Calculated band gap and formation energy of crystals that contain magnesium

For 16 crystals that contain magnesium, the band gap and formation energy were calculated with PBEsol, using Quantum ESPRESSO 7.5, and are given below. The mean atomic mass was taken from the formula and was not calculated.

| crystal | structure | mean atomic mass (u) | band gap (eV) | formation energy (eV/atom) |
|---|---|---|---|---|
| Mg3CdF8 | Cmmm | 28 | 4.794 | -3.17 |
| Mg2ScNbO6 | Pmm2 | 28 | 2.564 | -2.70 |
| Mg2ZnBe2O5 | Imm2 | 21 | 3.028 | -2.39 |
| Mg2Zn3Cd3O8 | P3m1 | 44 | 0.286 | -1.56 |
| Mg2ZnCd5O8 | Cm | 50 | 0.428 | -1.47 |
| Mg4Te2SeS | Aem2 | 58 | 2.076 | -1.05 |
| Mg3ZnCd2Se3S3 | P31m | 58 | 1.535 | -0.99 |
| Mg2ZnCdSe2S2 | Cmm2 | 56 | 1.808 | -0.97 |
| Mg5Cd2Hg3TeSeS8 | Pm | 71 | 0.278 | -0.81 |
| MgCo4S6 | R-3 | 41 | 0.000 | -0.57 |
| Mg3SbP | Cmme | 45 | 0.000 | -0.36 |
| MgZnCd2As2I2 | Pm | 90 | 0.000 | -0.35 |
| Mg2Co3Pt3C2 | P-4m2 | 83 | 0.000 | -0.06 |
| La3Mg | Cu3Au type | 110 | 0.000 | -0.03 |
| Li4Mg | C2/m | 10 | 0.000 | -0.02 |
| SrMg2Al | P4/mmm | 41 | 0.000 | 0.03 |

The formation energy ranged from -3.17 eV/atom for Mg3CdF8 to 0.03 eV/atom for SrMg2Al. In most cases, a larger band gap went with a lower formation energy. Mg2ZnCdSe2S2 and Mg2Zn3Cd3O8 went against this. With a band gap of 1.808 eV, Mg2ZnCdSe2S2 exceeded Mg2Zn3Cd3O8, at 0.286 eV, yet the formation energy of Mg2ZnCdSe2S2 was -0.97 eV/atom and thus higher than the -1.56 eV/atom of Mg2Zn3Cd3O8. Of the crystals in the table, 4 contain oxygen. Their formation energy averaged -2.03 eV/atom, whereas the others averaged -0.70 eV/atom.